Using GPAW and PBEsol, we calculated the mean nearest-neighbour distance, formation energy and density for 12 crystals that contain tantalum, and the table shows the results. The mean atomic mass is not a calculated result. It follows directly from each crystal's formula.

```
crystal      structure  mean nearest-neighbour distance (Å)  mean atomic mass (u)  formation energy (eV/atom)  density (g/cm³)
ScTaNbAlO8          Cm                                 1.90                 39.48                      -3.036              5.2
Sc2TaNbO8         Immm                                 1.99                 40.98                      -3.157              5.8
K4TaAlCl12        R-3m                                 2.51                 43.87                      -1.753              2.8
TaRuO4            Pmmm                                 1.98                 57.67                      -1.914              8.6
TiTaWC3           I4mm                                 2.13                 74.78                      -0.543             12.0
TiTa2N3            P-6                                 2.06                 75.30                      -1.445             11.5
TaNb3AsP3         Pmm2                                 2.53                 78.44                      -0.999              8.2
HfTaSi2           Pmmn                                 2.62                103.90                      -0.423             10.5
TaAl2Pt         Pmc2_1                                 2.72                107.50                      -0.452             11.4
ScTaPb2Se6       Fm-3m                                 2.72                111.41                      -0.559              7.1
Ta3Ru3SiGe2        P-6                                 2.51                113.27                      -0.480             12.6
TaAs          wurtzite                                 2.60                127.94                       0.163             11.8
```

Of all the crystals here, TaAs has the highest formation energy (0.163 eV/atom) and Sc2TaNbO8 the lowest (-3.157 eV/atom). Crystals with a higher mean atomic mass tend to have a higher formation energy as well, though not in every case. Compare TaNb3AsP3 with TiTaWC3. TaNb3AsP3 has a higher mean atomic mass, 78.44 u against 74.78 u, and still its formation energy, at -0.999 eV/atom, is lower than that of TiTaWC3, at -0.543 eV/atom. The 3 crystals that contain oxygen have a mean formation energy of -2.702 eV/atom, compared with -0.721 eV/atom for the rest.